Films with (100) faces that contain fluorine: surface energy, band gap, ionisation energy and mean nearest-neighbour distance

The following 8 films with (100) faces that contain fluorine were calculated with r2SCAN, using VASP. For each crystal the table shows the surface energy, band gap, ionisation energy and mean nearest-neighbour distance.

```
crystal       crystal structure    film  surface energy (J/m²)  band gap (eV)  ionisation energy (eV)  mean nearest-neighbour distance (Å)
BaClF(100)               P4/nmm   6.5 Å                  0.534            5.3                   6.044                                 2.74
BaCdSbF(100)             P4/nmm   9.1 Å                  0.561            1.1                   3.215                                 2.70
SrBrF(100)               P4/nmm   6.3 Å                  0.581            4.4                   5.667                                 2.69
BaCdAsF(100)             P4/nmm   6.6 Å                  0.715            0.9                   3.606                                 2.61
BaSrF4(100)              P4/nmm   8.4 Å                  0.536            6.3                   6.793                                 2.50
SrZnAsF(100)             P4/nmm   4.1 Å                  0.690            1.3                   4.237                                 2.42
YOF(100)                 P4/nmm   9.5 Å                  1.190            4.2                   5.071                                 2.24
NaBF4(100)                 Cmcm  10.2 Å                  0.160            9.0                   9.947                                 1.55
```

Looking at the band gap column, the largest value is 9.0 eV for NaBF4(100) and the smallest is 0.9 eV for BaCdAsF(100). The ionisation energy and the band gap tend to go together in this table: a higher ionisation energy usually comes with a larger band gap. The trend does not hold for BaCdAsF(100) and BaCdSbF(100). The ionisation energy is 3.606 eV for BaCdAsF(100) and 3.215 eV for BaCdSbF(100), while the band gap is 0.9 eV and 1.1 eV respectively, so the band gap of BaCdAsF(100) is smaller.